Calculations with PET-OMat-S in UPET have now been completed for 11 point defects in crystals that contain gallium, and the table presents the resulting maximum shift of a host atom, defect formation energy and outward shift of the neighbours.

```
crystal      crystal structure                                                       defect  max. shift of a host atom (Å)  defect formation energy (eV)  mean outward shift of neighbours (Å)
Al2Ga4SbP5                  Cm                    P vacancy (site 4 of 5), cell of 23 atoms                          0.583                         2.904                                  -0.1
Ga5InSb4As2               P3m1         As vacancy (next to 1 Ga and 3 In), cell of 35 atoms                          0.496                         2.169                                  -0.4
AlGaAsN                   P3m1                          As-on-Ga antisite, cell of 36 atoms                          0.413                         1.535                                   0.4
GaIn2SbAs2                P3m1         As vacancy (next to 1 Ga and 3 In), cell of 23 atoms                          0.294                         2.174                                  -0.2
GaIn3P4                  P-43m                           In-on-P antisite, cell of 32 atoms                          0.285                         2.434                                   0.2
AlGa3InP5                  R3m             In-on-P antisite (site 3 of 5), cell of 40 atoms                          0.265                         3.412                                   0.2
Al3Ga2InN6                P3m1                          Al-on-In antisite, cell of 48 atoms                          0.249                        -3.643                                  -0.2
GaAuGeSe4                  I-4                          Ge-on-Se antisite, cell of 35 atoms                          0.212                         1.549                                   0.0
GaInN2                    P3m1            Ga-on-In antisite (site 3 of 3), cell of 36 atoms                          0.191                        -1.292                                  -0.2
AlGaInP3                  P3m1                   Ga vacancy (site 1 of 2), cell of 35 atoms                          0.124                         4.215                                   0.0
Ga2InAs3                  P3m1  Ga-on-As antisite (next to 3 Ga and 1 In), cell of 24 atoms                          0.051                         1.636                                   0.0
```

The values of defect formation energy and maximum shift of a host atom do not appear to be related in any systematic way here. The defect energies are stated for neutral defects, with atoms exchanged with the pure elements.